We calculated the mean nearest-neighbour distance, elastic constant C44 and elastic constant C12 of 16 crystals that contain zirconium with PET-MAD-S 1.6+D3(BJ) in UPET and list the results below.

| crystal | mean nearest-neighbour distance (Å) | C44 (GPa) | C12 (GPa) |
|---|---|---|---|
| ZrHfSe4 (P-3m1) | 2.676 | 7.85 | 20.59 |
| ZrSe2 (CdI2 type) | 2.689 | 9.66 | 21.66 |
| ZrPI (P3m1) | 2.700 | 10.90 | 23.58 |
| Zr4SeS7 (P3m1) | 2.576 | 9.91 | 25.53 |
| ZrHfTi2S8 (P3m1) | 2.489 | 11.26 | 27.07 |
| ZrHfTiS6 (R3) | 2.466 | 10.48 | 27.78 |
| ZrSn3Se8 (P-3m1) | 2.704 | 10.24 | 35.55 |
| ZrSn3Se4S4 (P3m1) | 2.629 | 11.35 | 36.22 |
| ZrSn3S8 (P-3m1) | 2.573 | 10.55 | 38.39 |
| NaLiZrMoO6 (R3) | 1.957 | 41.49 | 54.34 |
| ZrSiSe (P4/nmm) | 2.681 | 87.92 | 65.68 |
| Ba2ZrSnO6 (P4/mmm) | 2.239 | 95.45 | 75.74 |
| ZrSiO4 (F-43m) | 1.670 | 23.66 | 98.80 |
| Zr3Si3N8 (P-6) | 1.827 | 36.55 | 99.34 |
| Zr3N4 (Fd-3m) | 2.121 | 116.02 | 171.13 |
| ZrO2 (P4_2/nmc) | 2.070 | 33.04 | 207.93 |

Ordered by elastic constant C44, the crystals fall roughly into the same order of elastic constant C12. The trend does not hold for Ba2ZrSnO6 relative to ZrO2. The elastic constant C44 is higher for Ba2ZrSnO6 (95.45 GPa) than for ZrO2 (33.04 GPa), while the elastic constant C12 is lower for Ba2ZrSnO6 (75.74 GPa) than for ZrO2 (207.93 GPa). ZrO2 has the highest elastic constant C12 in the table, at 207.93 GPa, and ZrHfSe4 the lowest, at 20.59 GPa.